A table of formation energy and electronic permittivity for crystals of space group P-43m

For 12 crystals of space group P-43m I computed the formation energy and electronic permittivity with PBE in VASP 6.6.1. The table gives the results.

```
crystal     formation energy (eV/atom)  electronic relative permittivity
NbAg3S4                        −0.5014                             4.881
TaCu3S4                        −0.6243                             5.963
Rb4SeS4                        −0.6734                             4.122
Ga3AlN4                        −0.6923                             5.603
NaTiCu3Se4                     −0.6924                             6.727
Zn4Se3S                        −0.7242                             6.994
NaLi3TiSe4                     −1.2099                             3.951
Mg3ZnS4                        −1.2563                             4.438
Na3LiI4                        −1.3223                             2.710
KLi7O4                         −1.5455                             3.118
Na3LiBr4                       −1.5961                             2.393
Na3LiCl4                       −1.7825                             2.162
```

The electronic permittivity ranges from 2.162 for Na3LiCl4 to 6.994 for Zn4Se3S. Most crystals with a higher formation energy also have a higher electronic permittivity. Compared with Zn4Se3S, NbAg3S4 has a higher formation energy (−0.5014 eV/atom against −0.7242 eV/atom) and still an electronic permittivity that is lower (4.881 against 6.994). The mean electronic permittivity is 2.867 for the 5 crystals that contain lithium and 5.533 for the remaining ones.